For 13 crystals that contain aluminium we calculated the density of states near the Fermi level and Fermi velocity with MS2 in VASP 6.6.1. The values are set out in the following table. Relaxed structures from PBE served as the starting point for these calculations.

| crystal | structure | DOS within 0.2 eV of the Fermi level (states/eV per atom) | mean Fermi velocity (×10⁵ m/s) |
|---|---|---|---|
| AlNi2Sb | P4mm | 0.381 | 5.219 |
| TaAlSiC | R3m | 0.261 | 6.459 |
| AlCo2Ni | P-6m2 | 0.700 | 2.929 |
| AlNiCu2 | P2/m | 0.449 | 5.313 |
| AlCo | R-3m | 0.612 | 4.639 |
| ZrAlSiC | R3m | 0.396 | 4.809 |
| NbAlN2 | P3m1 | 0.444 | 3.080 |
| AlCu2Ag | Cmmm | 0.285 | 9.845 |
| Al2CoNi | P4/mmm | 0.274 | 7.182 |
| MnAlNiSn | F-43m | 0.518 | 4.151 |
| Al2CoPt | P4/mmm | 0.286 | 7.111 |
| AlCu | R-3m | 0.346 | 9.023 |
| AlCo2Cu | P-6m2 | 0.440 | 4.049 |

The highest density of states near the Fermi level belongs to AlCo2Ni (0.700 states/eV per atom) and the lowest to TaAlSiC (0.261 states/eV per atom). A higher density of states near the Fermi level tends to go with a lower Fermi velocity, although not in every case. This does not hold for every pair. AlCo has the higher density of states near the Fermi level (0.612 states/eV per atom against 0.444 states/eV per atom for NbAlN2), yet its Fermi velocity is higher: 4.639 ×10⁵ m/s against 3.080 ×10⁵ m/s.